For 8 crystals of space group R32, the density and maximum zone-centre phonon frequency without LO shift were calculated with MACE-MPA-0, using MACE 0.3.16, and are listed in the table.

| crystal | density (g/cm³) | max. phonon at Γ, no LO shift (cm⁻¹) |
|---|---|---|
| MgAl2SnO6 | 4.92 | 705 |
| SrSc2HfO6 | 5.82 | 711 |
| KLiNb2O6 | 4.35 | 865 |
| BaHfTi2O6 | 6.82 | 598 |
| SrSc2TiO6 | 4.12 | 729 |
| ZrGa2PbO6 | 7.51 | 674 |
| CaRu2SnO6 | 6.37 | 542 |
| LuAlO3 | 7.46 | 667 |

- On the whole, the density and the maximum zone-centre phonon frequency without LO shift move in opposite directions: a higher density mostly goes with a lower maximum zone-centre phonon frequency without LO shift.
- Compare ZrGa2PbO6 with CaRu2SnO6: the density is 7.51 g/cm³ for ZrGa2PbO6 and 6.37 g/cm³ for CaRu2SnO6, so ZrGa2PbO6 has the higher density. Its maximum zone-centre phonon frequency without LO shift, however, is higher, 674 cm⁻¹ against 542 cm⁻¹.
- The highest density in the table belongs to ZrGa2PbO6, at 7.51 g/cm³, and the lowest to SrSc2TiO6, at 4.12 g/cm³.